**Calculated maximum gap near the Fermi level and maximum atomic spin moment for point defects in crystals that contain chromium**

The maximum gap near the Fermi level and maximum atomic spin moment given here for 14 point defects in crystals that contain chromium are results of r2SCAN+rVV10 calculations carried out with the unnamed code. All structures had been relaxed with r2SCAN before the values were calculated.

| crystal | crystal structure | defect | max. gap near the Fermi level (eV) | max. spin moment of an atom (μB) |
|---|---|---|---|---|
| MgMnCr4Se8 | F-43m | Se vacancy (next to 3 Cr and 1 Mn), cell of 27 atoms | 0.250 | 4.405 |
| Cr2F5 | C2/c | Cr vacancy (4-fold site), cell of 27 atoms | 0.329 | 3.051 |
| TaCr3Ag2S8 | R-3m | S vacancy (next to 1 Ag and 3 Cr), cell of 27 atoms | 0.584 | 2.935 |
| CsCrS2 | R-3m | P-doped, cell of 28 atoms | 0.716 | 2.879 |
| CrFeO3 | R-3 | Cd-doped, cell of 40 atoms | 0.780 | 3.778 |
| CrAl3Cd2S8 | R-3m | S vacancy (next to 3 Al and 1 Cd), cell of 27 atoms | 0.844 | 2.785 |
| CrPb2O5 | C2/m | H interstitial, cell of 33 atoms | 1.052 | 0.702 |
| LiCrSi2O6 | C2/c | Si-on-Cr antisite, cell of 40 atoms | 1.242 | 3.059 |
| Sr2CrClO4 | Pbcm | C interstitial, cell of 33 atoms | 1.265 | 1.332 |
| LiCr3O8 | Pnnm | O interstitial, cell of 49 atoms | 1.284 | 2.298 |
| ZnCr2O4 | I4_1/amd | F-doped, cell of 28 atoms | 1.606 | 2.680 |
| NaCrS2 | R-3m | Na vacancy, cell of 27 atoms | 1.696 | 2.790 |
| Li2CrO4 | Cmcm | 25% V | 2.448 | 0.258 |
| Na2CrO4 | Cmcm | Li interstitial, cell of 29 atoms | 2.676 | 0.623 |

The largest maximum gap near the Fermi level in the table is found for the Li interstitial in Na2CrO4 (2.676 eV), the smallest for the Se vacancy in MgMnCr4Se8 (0.250 eV). The maximum atomic spin moment mostly decreases as the maximum gap near the Fermi level increases. This does not hold for the Na vacancy in NaCrS2 and the H interstitial in CrPb2O5. The maximum gap near the Fermi level of the Na vacancy in NaCrS2 is larger, 1.696 eV against 1.052 eV, while its maximum atomic spin moment is larger, 2.790 μB against 0.702 μB. A further exception is found for the Si-on-Cr antisite in LiCrSi2O6 and P-doped CsCrS2: the maximum gap near the Fermi level of the Si-on-Cr antisite in LiCrSi2O6 is larger (1.242 eV against 0.716 eV), yet its maximum atomic spin moment is larger than that of P-doped CsCrS2 (3.059 μB against 2.879 μB). For the Si-on-Cr antisite in LiCrSi2O6 and the C interstitial in Sr2CrClO4, the maximum gap near the Fermi level is almost the same (1.242 eV, 1.265 eV), whereas the maximum atomic spin moment is clearly different (3.059 μB, 1.332 μB).